# Calculated values of maximum shift of a host atom and outward shift of the neighbours for aluminium vacancies

Calculations with PET-MAD-S 1.6 in UPET 0.3.1 were carried out for 13 aluminium vacancies. The resulting maximum shift of a host atom and outward shift of the neighbours are summarized in the table.

<table>
<tr><th>crystal</th><th>crystal structure</th><th>defect</th><th>max. shift of a host atom (Å)</th><th>mean outward shift of neighbours (Å)</th></tr>
<tr><td>Al2InSb3</td><td>I-4m2</td><td>Al vacancy, cell of 29 atoms</td><td>0.290</td><td>−0.26</td></tr>
<tr><td>AlGaIn2Sb4</td><td>P-4m2</td><td>Al vacancy, cell of 31 atoms</td><td>0.262</td><td>−0.25</td></tr>
<tr><td>Al4GaSb2As3</td><td>Imm2</td><td>Al vacancy (next to 2 As and 2 Sb), cell of 29 atoms</td><td>0.487</td><td>−0.23</td></tr>
<tr><td>Al3Cu2Ir</td><td>Cmmm</td><td>Al vacancy (8-fold site), cell of 23 atoms</td><td>0.150</td><td>−0.06</td></tr>
<tr><td>Al6SbAs4P</td><td>C222</td><td>Al vacancy (next to 4 As), cell of 23 atoms</td><td>0.107</td><td>−0.05</td></tr>
<tr><td>Al5CuMo2</td><td>P4/mmm</td><td>Al vacancy (next to 6 Al, 2 Cu and 4 Mo), cell of 31 atoms</td><td>0.173</td><td>−0.05</td></tr>
<tr><td>Al5Ga</td><td>C2/m</td><td>Al vacancy (site 3 of 3), cell of 35 atoms</td><td>0.105</td><td>−0.05</td></tr>
<tr><td>Al7Cu</td><td>P2/m</td><td>Al vacancy (site 4 of 5), cell of 31 atoms</td><td>0.054</td><td>−0.04</td></tr>
<tr><td>Al</td><td>P6_3/mmc</td><td>Al vacancy (site 2 of 2), cell of 47 atoms</td><td>0.044</td><td>−0.04</td></tr>
<tr><td>Ta2Al12WMo</td><td>Pmmm</td><td>Al vacancy (site 6 of 6), cell of 31 atoms</td><td>0.107</td><td>−0.04</td></tr>
<tr><td>TiTaAl4</td><td>Amm2</td><td>Al vacancy (site 2 of 4), cell of 35 atoms</td><td>0.104</td><td>−0.03</td></tr>
<tr><td>AlCuIr</td><td>Pmmm</td><td>Al vacancy, cell of 23 atoms</td><td>0.104</td><td>0.00</td></tr>
<tr><td>AlCo</td><td>CsCl type</td><td>Al vacancy, cell of 31 atoms</td><td>0.052</td><td>0.00</td></tr>
</table>

In most cases, the maximum shift of a host atom is smaller where the outward shift of the neighbours is larger. An exception to this tendency is provided by the Al vacancy in AlCuIr and the Al vacancy in Al: the Al vacancy in AlCuIr has the larger outward shift of the neighbours of the two (0.00 Å against −0.04 Å), yet its maximum shift of a host atom (0.104 Å) is larger than that of the Al vacancy in Al (0.044 Å). Averaged over the 4 crystals that contain antimony, the outward shift of the neighbours is −0.20 Å. For the other crystals, the average is −0.03 Å.